### Calculated mean nearest-neighbour distance and surface energy, films that contain silver

Here we collect mean nearest-neighbour distance and surface energy of 8 films that contain silver, each value calculated with EAM using LAMMPS.

```json
[
  {"crystal": "MgAg2(110)", "crystal structure": "C2/m", "film": "11.9 Å", "mean nearest-neighbour distance (Å)": 2.8502, "surface energy (J/m²)": 0.80},
  {"crystal": "Al5Ag(100)", "crystal structure": "C2/m", "film": "21.0 Å", "mean nearest-neighbour distance (Å)": 2.8372, "surface energy (J/m²)": 0.98},
  {"crystal": "TiAg(100)", "crystal structure": "P4/nmm", "film": "5.8 Å", "mean nearest-neighbour distance (Å)": 2.8231, "surface energy (J/m²)": 1.30},
  {"crystal": "AgAu(11-20)", "crystal structure": "WC type", "film": "7.1 Å", "mean nearest-neighbour distance (Å)": 2.7471, "surface energy (J/m²)": 1.13},
  {"crystal": "Cu2Ag3(101)", "crystal structure": "P4/nmm", "film": "11.2 Å", "mean nearest-neighbour distance (Å)": 2.6633, "surface energy (J/m²)": 1.24},
  {"crystal": "CoAg(11-20)", "crystal structure": "WC type", "film": "8.1 Å", "mean nearest-neighbour distance (Å)": 2.5361, "surface energy (J/m²)": 1.25},
  {"crystal": "Ni2AgAu(010)", "crystal structure": "C2/m", "film": "4.2 Å", "mean nearest-neighbour distance (Å)": 2.5340, "surface energy (J/m²)": 1.39},
  {"crystal": "CoCu2Ag(11-20)", "crystal structure": "P3m1", "film": "5.2 Å", "mean nearest-neighbour distance (Å)": 2.5020, "surface energy (J/m²)": 1.47}
]
```

- We see a general tendency for a higher surface energy to go with a smaller mean nearest-neighbour distance.
- Not every pair follows the pattern. For TiAg(100) and Cu2Ag3(101), the surface energies are 1.30 J/m² and 1.24 J/m², so TiAg(100) has the higher surface energy, yet the mean nearest-neighbour distances are 2.8231 Å and 2.6633 Å, and the mean nearest-neighbour distance of TiAg(100) is the larger one.
- MgAg2(110) has the largest mean nearest-neighbour distance in the table, at 2.8502 Å, and CoCu2Ag(11-20) the smallest, at 2.5020 Å.